Calculations with PBE+D3(BJ) in CP2K gave effective hole mass and minimum direct gap for 10 crystals that contain carbon, as tabulated below. The calculations used structures previously relaxed with PBEsol. The mean atomic mass needs no calculation. It is fixed by the formula.

```
crystal,hole mass (mₑ),mean atomic mass (u),minimum direct gap (eV)
ZnSiCS (R3m),0.5,34,2.02
CsTeCN (Pnma),1.6,72,3.07
KLaC2O6 (Pmn2_1),2.2,30,4.05
Si5SnC6 (R3),0.7,28,2.84
CsCNO (Pnma),3.2,44,4.57
Si4SnC5 (I-4),0.5,29,2.31
CaCO3 (R-3c),2.5,20,5.14
MgCO3 (R-3c),3.3,17,5.61
ZnCO3 (R-3c),1.7,25,4.63
SiC3 (Imm2),0.5,16,1.34
```

Values of minimum direct gap range from 1.34 eV for SiC3 to 5.61 eV for MgCO3. Effective hole mass generally follows minimum direct gap: crystals whose minimum direct gap is larger mostly have a larger effective hole mass. CaCO3 and CsCNO do not fit this pattern. Minimum direct gap is larger for CaCO3 (5.14 eV against 4.57 eV), while its effective hole mass is smaller (2.5 mₑ against 3.2 mₑ). CsCNO and ZnCO3 have nearly the same minimum direct gap, 4.57 eV and 4.63 eV, but clearly different effective hole mass: 3.2 mₑ against 1.7 mₑ. The 5 crystals that contain oxygen have a mean minimum direct gap of 4.80 eV. The others average 2.32 eV.